We calculated the density, mean nearest-neighbour distance and formation energy of 13 crystals of four elements with MACE-MPA-0, using MACE. The values are collected below. The column for mean atomic mass is taken from the formula of each crystal rather than calculated.

```
crystal             mean atomic mass (u)  density (g/cm³)  mean nearest-neighbour distance (Å)  formation energy (eV/atom)
MgZn2CdO4 (Ima2)                   41.43             4.88                               2.0037                     -1.7205
Al2GaAg3O6 (C2/m)                  45.27             6.35                               1.9994                     -1.8504
Ti3V2MoN6 (Pmm2)                   35.46             6.30                               2.0861                     -1.2690
AlGa3In2P6 (Cm)                    54.30             3.96                               2.4183                     -0.3767
Hf2Ti2MoN5 (Imm2)                  61.87             9.62                               2.1649                     -1.4848
FeCo2NiPd4 (Pm)                    82.26            10.06                               2.5900                      0.0313
Hf2WMoSi8 (C222)                   71.79             8.04                               2.5932                     -0.3627
Na2BiSbO4 (C2)                     55.09             5.68                               2.1508                     -1.5863
LaCuSbO (P4/nmm)                   85.05             6.90                               2.5078                     -1.7655
LaLuSc2O6 (R3)                     49.98             5.68                               2.1515                     -3.5751
Al2GaAsN2 (Imm2)                   37.77             4.50                               2.0266                     -0.7333
Hf2Si6GeC7 (P3m1)                  42.64             5.50                               1.9574                     -0.0983
Li2ZnSnS4 (Pmn2_1)                 40.78             3.09                               2.3902                     -0.9047
```

Across the table the mean nearest-neighbour distance ranges from 1.9574 Å for Hf2Si6GeC7 to 2.5932 Å for Hf2WMoSi8. Crystals with a larger mean nearest-neighbour distance mostly have a higher mean atomic mass as well. The tendency does not hold for Ti3V2MoN6 and Hf2Si6GeC7. With a mean nearest-neighbour distance of 2.0861 Å against 1.9574 Å, Ti3V2MoN6 still has a mean atomic mass of 35.46 u, which is lower than the 42.64 u of Hf2Si6GeC7. Likewise, Li2ZnSnS4 has a larger mean nearest-neighbour distance than Al2GaAg3O6 (2.3902 Å against 1.9994 Å) but a mean atomic mass that is lower (40.78 u against 45.27 u).